The table brings together 12 films that contain oxygen and their ionisation energy, band gap and electron affinity, every figure the result of a calculation with LDA, run in CP2K. Each structure had first been relaxed with PBE, a separate method from that used for the calculations themselves.

| crystal | crystal structure | film | ionisation energy (eV) | band gap (eV) | electron affinity (eV) |
|---|---|---|---|---|---|
| LaOF(110) | half-Heusler | 4.1 Å | 5.7 | 4.167 | 1.520 |
| Al2O3(100) | Pbcn | 7.1 Å | 6.4 | 4.003 | 2.384 |
| YAlO3(11-20) | R-3c | 5.3 Å | 6.6 | 3.823 | 2.773 |
| LaAlO3(100) | I4/mcm | 5.4 Å | 6.0 | 3.566 | 2.422 |
| Y2Si2O7(110) | C2/m | 5.4 Å | 6.4 | 3.466 | 2.968 |
| ZrO2(001) | I4_1/amd | 13.5 Å | 6.3 | 2.911 | 3.354 |
| ZrTiO4(100) | I-4m2 | 7.8 Å | 7.2 | 2.806 | 4.381 |
| TiO2(100) | C2/m | 17.6 Å | 7.8 | 2.590 | 5.188 |
| SnSiO4(110) | I4_1/amd | 4.6 Å | 8.3 | 1.517 | 6.745 |
| Cs6IClO2(11-20) | P-6m2 | 12.2 Å | 2.3 | 0.847 | 1.426 |
| TiGeO4(100) | Cmmm | 9.7 Å | 7.8 | 0.811 | 6.962 |
| CaMnO3(100) | Pnma | 10.7 Å | 5.8 | 0.240 | 5.593 |

No crystal in the table has an electron affinity above that of TiGeO4(100), which comes to 6.962 eV, and none falls below that of Cs6IClO2(11-20), at 1.426 eV. As a loose trend, the electron affinity is larger in those crystals whose ionisation energy is higher. The trend is not without exceptions. The ionisation energy of YAlO3(11-20) is higher than that of CaMnO3(100), 6.6 eV compared with 5.8 eV, but the electron affinity of YAlO3(11-20) is smaller: 2.773 eV against 5.593 eV.